### Computed maximum gap near the Fermi level and maximum atomic spin moment of point defects in crystals that contain titanium

For 7 point defects in crystals that contain titanium, the maximum gap near the Fermi level and maximum atomic spin moment listed in the table are results of calculations carried out with VASP at the HSE03 level. Structural relaxation preceded the calculations and was performed with r2SCAN.

```
crystal,crystal structure,defect,max. gap near the Fermi level (eV),max. spin moment of an atom (μB)
TiZn2O4,P4_322,"Sb-doped, cell of 28 atoms",3.018,0.59
TiO2,I4_1/amd,"Mg-doped, cell of 30 atoms",2.712,0.34
TiNbSbO6,P-1,4.17% N,2.008,0.57
Sr3HfTi2O9,P-3m1,"Bi-doped, cell of 30 atoms",1.533,0.25
KLaTi2O6,P4/mmm,"N-doped, cell of 40 atoms",1.436,0.57
BaSr2Ti3O9,P-3m1,"Ti vacancy (site 1 of 2), cell of 29 atoms",1.006,0.58
TiSiC2,P3m1,6.25% B,0.826,0.38
```

Within this table, the maximum atomic spin moment and the maximum gap near the Fermi level show no clear relation to each other. The comparison of TiNbSbO6 with 4.17% N and the Ti vacancy in BaSr2Ti3O9 is instructive: their maximum atomic spin moments, 0.57 μB and 0.58 μB, nearly coincide, yet their maximum gaps near the Fermi level of 2.008 eV and 1.006 eV are clearly apart. Of the crystals in the table, Sb-doped TiZn2O4 has the largest maximum atomic spin moment, at 0.59 μB, while Bi-doped Sr3HfTi2O9 has the smallest, at 0.25 μB.